I ran LDA calculations in CP2K for 12 films with (0001) faces, and the table gives their band gap and ionisation energy. The crystal structures used here had been relaxed beforehand with PBE.

<table>
<tr><th>crystal</th><th>crystal structure</th><th>film</th><th>band gap (eV)</th><th>ionisation energy (eV)</th></tr>
<tr><td>Ti3Se4(0001)</td><td>P6_3/m</td><td>5.3 Å</td><td>0.2</td><td>4.715</td></tr>
<tr><td>Ge3N4(0001)</td><td>P6_3/m</td><td>7.8 Å</td><td>0.6</td><td>6.181</td></tr>
<tr><td>Cu3AgO2(0001)</td><td>R-3m</td><td>6.2 Å</td><td>1.0</td><td>5.981</td></tr>
<tr><td>Si15As2N18(0001)</td><td>–</td><td>7 Å, As at the surface</td><td>1.2</td><td>5.524</td></tr>
<tr><td>In2O3(0001)</td><td>R-3c</td><td>9.8 Å</td><td>1.2</td><td>6.907</td></tr>
<tr><td>Si15P2N18(0001)</td><td>–</td><td>7 Å, P at the surface</td><td>1.4</td><td>6.111</td></tr>
<tr><td>Si15Sb2N18(0001)</td><td>–</td><td>7 Å, Sb at the surface</td><td>1.5</td><td>5.505</td></tr>
<tr><td>ScInO3(0001)</td><td>R-3</td><td>4.8 Å</td><td>2.0</td><td>5.822</td></tr>
<tr><td>Si3N4(0001)</td><td>P6_3/m</td><td>5.9 Å</td><td>2.4</td><td>6.591</td></tr>
<tr><td>Y2O3(0001)</td><td>R-3c</td><td>10.1 Å</td><td>2.5</td><td>3.904</td></tr>
<tr><td>La2O3(0001)</td><td>P-3m1</td><td>6.2 Å</td><td>3.7</td><td>5.973</td></tr>
<tr><td>Al2O3(0001)</td><td>R-3c</td><td>8.7 Å</td><td>4.7</td><td>6.874</td></tr>
</table>

I see no clear connection between the ionisation energy and the band gap of these crystals.